For this exercise, 20 crystals of four elements were calculated with r2SCAN in the unnamed code, and the table gives their density, density of states near the Fermi level and mean nearest-neighbour distance.

| crystal | structure | density (g/cm³) | DOS within 0.2 eV of the Fermi level (states/eV per atom) | mean nearest-neighbour distance (Å) |
|---|---|---|---|---|
| SrMg2InSn | I4mm | 4.40 | 0.23 | 3.023 |
| Hg4Te2SeS | P4/mmm | 9.53 | 0.51 | 2.928 |
| Hg2PbSe2S | P-3m1 | 9.05 | 0.14 | 2.868 |
| NiAuPd4Sn2 | Pmmm | 12.02 | 0.46 | 2.785 |
| YInPt2Bi | P4/nmm | 11.38 | 0.51 | 2.767 |
| Ti3Nb3SiGe2 | P-62m | 6.77 | 0.71 | 2.598 |
| LaGaNi2Si | I4mm | 6.91 | 0.86 | 2.492 |
| LaZnNi2Si | I4mm | 6.89 | 0.81 | 2.473 |
| Al3NiCuRh | Amm2 | 6.49 | 0.34 | 2.450 |
| CuGeAsSe | R3m | 5.54 | 0.13 | 2.366 |
| Zr2NbCN2 | P-3m1 | 7.33 | 0.30 | 2.272 |
| TiTaNb2C4 | P4mm | 8.76 | 0.33 | 2.180 |
| TiTaNb2C2 | P3m1 | 8.81 | 0.61 | 2.175 |
| AlInAsN | Pmm2 | 5.25 | 0.22 | 2.144 |
| Ti2NbCN2 | P3m1 | 6.26 | 0.37 | 2.134 |
| CaLaRu2O6 | Fm-3m | 6.54 | 0.38 | 2.126 |
| TiTaVC2 | R3m | 8.72 | 0.37 | 2.111 |
| HfTi2RuN4 | P4mm | 8.77 | 0.50 | 2.081 |
| RuPbBi2O6 | Pmm2 | 8.31 | 0.18 | 2.064 |
| CdCu2SnO4 | P-3m1 | 6.08 | 0.34 | 1.900 |

The largest mean nearest-neighbour distance in the table is that of SrMg2InSn, at 3.023 Å. At the other end stands CdCu2SnO4, with 1.900 Å. Knowing the density of a crystal here tells us little about its mean nearest-neighbour distance.